Calculations with optB88-vdW in SIESTA supply the densities of states near the Fermi level of 7 crystals that contain nitrogen, and the table collects the results. It should be kept in mind that the geometries come from a prior relaxation with r2SCAN. The column for mean atomic mass stands apart from the rest, because it is determined by the formula rather than obtained from the calculations.

| crystal | mean atomic mass (u) | DOS within 0.2 eV of the Fermi level (states/eV per atom) |
|---|---|---|
| Hf4CN (Cmmm) | 123.33 | 0.510 |
| Ti4CN (Cmmm) | 36.25 | 0.599 |
| Zr4CN (Cmmm) | 65.15 | 0.654 |
| Hf2N (rutile) | 123.66 | 0.435 |
| Al2AsN (Cm) | 35.72 | 0.029 |
| Hf3TiN4 (Pm-3m) | 79.92 | 0.375 |
| Ti2AlN (P6_3/mmc) | 34.18 | 0.464 |

The mean atomic mass does not appear to follow the density of states near the Fermi level in any clear way for these crystals. Averaged over the 3 crystals that contain carbon, the density of states near the Fermi level comes to 0.588 states/eV per atom. The remaining crystals give a mean of 0.326 states/eV per atom.